Crystals that contain oxygen: calculated transverse speed of sound, maximum zone-centre phonon frequency without LO shift and Poisson's ratio

For 13 crystals that contain oxygen, the table gives the transverse speed of sound, maximum zone-centre phonon frequency without LO shift and Poisson's ratio. These values come from calculations with MACE-MPA-0+D3(BJ), carried out in MACE 0.3.16.

```json
[
  {"crystal": "CdSn5O6", "structure": "Cm", "transverse speed of sound (km/s)": 1.639, "max. phonon at Γ, no LO shift (cm⁻¹)": 455, "Poisson's ratio": 0.35},
  {"crystal": "Sc2HfSiO7", "structure": "Cm", "transverse speed of sound (km/s)": 3.018, "max. phonon at Γ, no LO shift (cm⁻¹)": 987, "Poisson's ratio": 0.34},
  {"crystal": "Ta2Zn2O7", "structure": "Fd-3m", "transverse speed of sound (km/s)": 3.147, "max. phonon at Γ, no LO shift (cm⁻¹)": 952, "Poisson's ratio": 0.29},
  {"crystal": "Cd3Te3O10", "structure": "P2_1", "transverse speed of sound (km/s)": 1.912, "max. phonon at Γ, no LO shift (cm⁻¹)": 739, "Poisson's ratio": 0.33},
  {"crystal": "TiPbBi2O6", "structure": "R3", "transverse speed of sound (km/s)": 1.313, "max. phonon at Γ, no LO shift (cm⁻¹)": 574, "Poisson's ratio": 0.41},
  {"crystal": "ZrPbBi2O6", "structure": "R3", "transverse speed of sound (km/s)": 1.460, "max. phonon at Γ, no LO shift (cm⁻¹)": 558, "Poisson's ratio": 0.39},
  {"crystal": "MgAgPO4", "structure": "Cmcm", "transverse speed of sound (km/s)": 2.822, "max. phonon at Γ, no LO shift (cm⁻¹)": 1046, "Poisson's ratio": 0.35},
  {"crystal": "TaSbO5", "structure": "Amm2", "transverse speed of sound (km/s)": 3.514, "max. phonon at Γ, no LO shift (cm⁻¹)": 874, "Poisson's ratio": 0.31},
  {"crystal": "YScHf2O7", "structure": "C2", "transverse speed of sound (km/s)": 2.107, "max. phonon at Γ, no LO shift (cm⁻¹)": 816, "Poisson's ratio": 0.38},
  {"crystal": "CsAgO", "structure": "Cmcm", "transverse speed of sound (km/s)": 1.205, "max. phonon at Γ, no LO shift (cm⁻¹)": 500, "Poisson's ratio": 0.37},
  {"crystal": "GaBi3O6", "structure": "R3", "transverse speed of sound (km/s)": 1.393, "max. phonon at Γ, no LO shift (cm⁻¹)": 564, "Poisson's ratio": 0.41},
  {"crystal": "Na2TaNbO6", "structure": "P4/mmm", "transverse speed of sound (km/s)": 4.286, "max. phonon at Γ, no LO shift (cm⁻¹)": 905, "Poisson's ratio": 0.27},
  {"crystal": "In2CuAuO4", "structure": "C2/m", "transverse speed of sound (km/s)": 2.053, "max. phonon at Γ, no LO shift (cm⁻¹)": 575, "Poisson's ratio": 0.36}
]
```

If we separate out the 3 crystals that contain tantalum, their mean Poisson's ratio is 0.29, against 0.37 for the rest. As a rule, though not a strict one, the crystals with a higher transverse speed of sound are those with a lower Poisson's ratio. YScHf2O7 does not fit this tendency: its transverse speed of sound is higher than that of CdSn5O6 (2.107 km/s against 1.639 km/s), yet its Poisson's ratio is higher (0.38 against 0.35).